# Calculated shear modulus, elastic constant C11, elastic constant C33 and formation energy for crystals of space group I4/mmm that contain sulfur

For 10 crystals of space group I4/mmm that contain sulfur, shear modulus, elastic constant C11, elastic constant C33 and formation energy were calculated with PET-MAD-S 1.6 in UPET 0.3.1. The table sums up what came out.

```
crystal   shear modulus (GPa)  C11 (GPa)  C33 (GPa)  formation energy (eV/atom)
Zn3Te2S                 26.30      99.35       42.4                     -0.3667
Mg5Te4S                 30.38      91.28       65.6                     -1.0903
Hg5Te4S                 18.53      77.74       69.8                     -0.0515
Sr3Sc2S6                21.71      85.08       96.5                     -2.2798
Sn5Te4S                 20.06      67.82      103.5                     -0.2788
Pb5Te4S                 20.31      67.18      105.2                     -0.5273
Pb3Te2S                 20.38      68.78      105.8                     -0.5365
Sn3Te2S                 19.97      69.19      106.1                     -0.2837
Cd4PbS5                 32.85     106.25      126.7                     -0.7074
Mg4PbS5                 43.67     124.93      141.5                     -1.4053
```

Sorting by shear modulus mostly sorts by formation energy in reverse: crystals with a higher shear modulus generally show a lower formation energy. Cd4PbS5 goes against this: its shear modulus is higher than that of Sr3Sc2S6 (32.85 GPa against 21.71 GPa), yet its formation energy is higher (-0.7074 eV/atom against -2.2798 eV/atom). The highest formation energy in the table belongs to Hg5Te4S, at -0.0515 eV/atom, and the lowest to Sr3Sc2S6, at -2.2798 eV/atom.